**Crystals that contain tungsten compared by volume per atom and density**

For a first look at crystals that contain tungsten, the table shows the volume per atom and density of 13 of them, as calculated with r2SCAN+D3(BJ) in the unnamed plane-wave code. Unlike the other columns, the mean atomic mass is not calculated from the crystal structure but from the formula alone.

```
crystal          mean atomic mass (u)  volume per atom (Å³)  density (g/cm³)
WTeSe (Pnma)                   130.14                23.340            9.259
WMo2Te3Se3 (Cm)                110.61                22.818            8.049
V2W2Te3S5 (Cm)                  84.39                20.256            6.918
Re2W2Se7S (Pm)                 110.41                20.066            9.137
ZrWS4 (P-3m1)                   67.22                20.049            5.567
NbWSe2S2 (Pm)                   83.13                20.025            6.894
WSeS (P-6m2)                    98.29                19.193            8.504
VW3Se2S6 (P3m1)                 79.40                18.449            7.146
TiReW2S8 (Pmm2)                 71.52                17.877            6.643
TiWO5 (I4mm)                    44.53                17.204            4.298
W2N3 (P6_3/mmc)                 81.94                11.117           12.240
Zr3WO8 (P-4m2)                  48.79                10.791            7.508
WSiO4 (Cmmm)                    45.99                 9.272            8.236
```

As a general tendency, the volume per atom is larger where the mean atomic mass is higher. The trend is not followed by W2N3 and ZrWS4. The mean atomic mass of W2N3 is higher (81.94 u, against 67.22 u for ZrWS4), while the volume per atom of W2N3, at 11.117 Å³, is smaller than the 20.049 Å³ of ZrWS4. The mean atomic mass is almost equal for NbWSe2S2 (83.13 u) and W2N3 (81.94 u). Their volume per atom, however, differs clearly, with 20.025 Å³ for NbWSe2S2 and 11.117 Å³ for W2N3. The crystals that contain oxygen, 3 in all, have a mean volume per atom of 12.422 Å³, while the other crystals have a mean of 19.319 Å³. The largest volume per atom belongs to WTeSe (23.340 Å³), and the smallest to WSiO4 (9.272 Å³).